This table lists the lattice parameter a and density of 11 crystals of the ReO3 type. The values were calculated with LDA in VASP. The mean atomic mass column was not calculated. It comes from the formula of each crystal.

| crystal | a (Å) | density (g/cm³) | mean atomic mass (u) |
|---|---|---|---|
| Ti3Sn | 5.057 | 3.37 | 65.6 |
| TaO3 | 3.900 | 6.41 | 57.2 |
| WO3 | 3.788 | 7.08 | 58.0 |
| Cu3Sb | 4.797 | 4.70 | 78.1 |
| TaF3 | 4.037 | 6.01 | 59.5 |
| AgPt3 | 4.823 | 10.26 | 173.3 |
| ScF3 | 3.980 | 2.68 | 25.5 |
| La3Ag | 5.784 | 4.50 | 131.2 |
| In3As | 5.556 | 4.06 | 104.8 |
| Cu3N | 3.728 | 6.56 | 51.2 |
| ZrH3 | 3.818 | 2.81 | 23.6 |

Among these crystals, the lattice parameter a is largest for La3Ag, with 5.784 Å. It is smallest for Cu3N, with 3.728 Å. Most crystals with a larger lattice parameter a also show a higher mean atomic mass. This does not have to hold for every pair. Comparing ScF3 and WO3 shows an exception. The lattice parameter a is larger for ScF3 (3.980 Å) than for WO3 (3.788 Å). The mean atomic mass, however, is lower for ScF3 (25.5 u) than for WO3 (58.0 u).